We begin with a table of 11 point defects in crystals that contain magnesium and their maximum gap near the Fermi level and distance to the site's neighbours. The values come from calculations with HSE06, carried out in the unnamed code.

```
crystal      crystal structure                             defect  max. gap near the Fermi level (eV)  mean distance to neighbours (Å)
MgTe                  wurtzite         Co-doped, cell of 48 atoms                               2.878                            2.674
MgSiN2                  Pna2_1                           12.5% Sb                               1.206                            2.397
MgSiO3                    Pnma         Se-doped, cell of 40 atoms                               5.462                            2.277
Mg2Zn2HgSe5              I-4m2          I-doped, cell of 50 atoms                               1.658                            2.935
MgTi2O5                   Cmcm          V-doped, cell of 48 atoms                               3.434                            1.953
MgMoO4                    C2/m          W-doped, cell of 24 atoms                               5.440                            1.770
Mg3BN3                P6_3/mmc         Ge-doped, cell of 56 atoms                               1.158                            1.751
Mg2V2O7                   C2/m          P-doped, cell of 33 atoms                               1.580                            2.194
MgHgS2                      Cm         Cu-doped, cell of 32 atoms                               1.001                            2.333
MgGeO3                     R-3                            16.7% S                               4.503                            2.519
MgPSe3                       –  Bi-doped, sheet, cell of 40 atoms                               1.254                            2.584
```

If we compare the maximum gap near the Fermi level with the distance to the site's neighbours, no clear pattern appears in this set of crystals. Se-doped MgSiO3 and W-doped MgMoO4 have nearly the same maximum gap near the Fermi level (5.462 eV and 5.440 eV), but clearly different distances to the site's neighbours: 2.277 Å and 1.770 Å.